## Net spin moments per atom for a set of crystals that contain oxygen

The following table gathers 16 crystals that contain oxygen, together with their net spin moments per atom as calculated at the LDA level in GPAW 26.7.0. The crystal structures used here had been relaxed beforehand with r2SCAN. The column with the mean atomic mass is derived from the formula and does not come from the calculations.

| crystal | structure | net moment per atom (μB) | mean atomic mass (u) |
|---|---|---|---|
| VSn3O8 | Immm | 0.083 | 45 |
| LiVPO5 | C2/m | 0.125 | 21 |
| LiVPO5 | Aem2 | 0.125 | 21 |
| NbVSn2O8 | Immm | 0.159 | 42 |
| ZrHf2MoO8 | P-42m | 0.165 | 56 |
| Ba2GaOsO6 | Fm-3m | 0.198 | 63 |
| Ca2CoWO6 | Fm-3m | 0.298 | 42 |
| Ba2CoWO6 | Fm-3m | 0.300 | 61 |
| BaCaCoWO6 | F-43m | 0.300 | 52 |
| VO2 | P4_2/mnm | 0.317 | 28 |
| TiVO3 | R3c | 0.371 | 29 |
| Ba2NbFeO6 | Fm-3m | 0.471 | 52 |
| LaFeO3 | cubic perovskite | 0.573 | 49 |
| FePO4 | P6_422 | 0.833 | 25 |
| FePO4 | P3_121 | 0.833 | 25 |
| Mn3WO6 | R-3 | 1.500 | 44 |

The net spin moment per atom and the mean atomic mass do not appear to be related in any clear way for these crystals. The net spin moment per atom is largest for Mn3WO6, at 1.500 μB, and smallest for VSn3O8, at 0.083 μB. The 6 crystals that contain vanadium have a mean net spin moment per atom of 0.197 μB, while the others average 0.547 μB.